The table lists the calculated formation energy and maximum atomic spin moment of 7 crystals of space group P-3m1 that contain platinum, obtained with PBE in SIESTA 5.4.2. The mean atomic mass is not computed but derived from the chemical formula.

| crystal | formation energy (eV/atom) | mean atomic mass (u) | max. spin moment of an atom (μB) |
|---|---|---|---|
| Al6Co3AgPt2 | -0.554 | 69.73 | 0.98 |
| Fe2Ni9Pt | -0.075 | 69.58 | 2.90 |
| Co2Ni9Pt | -0.006 | 70.10 | 1.80 |
| MnPtTe2 | -0.088 | 126.30 | 3.72 |
| NiCu3Pt2 | -0.043 | 106.58 | 0.72 |
| Co2NiPt3 | 0.041 | 126.97 | 2.02 |
| Ni2Pt | 0.001 | 104.16 | 0.77 |

The formation energy and the maximum atomic spin moment show no clear relation in this table. Of all entries, MnPtTe2 has the largest maximum atomic spin moment and NiCu3Pt2 the smallest maximum atomic spin moment, with 3.72 μB and 0.72 μB.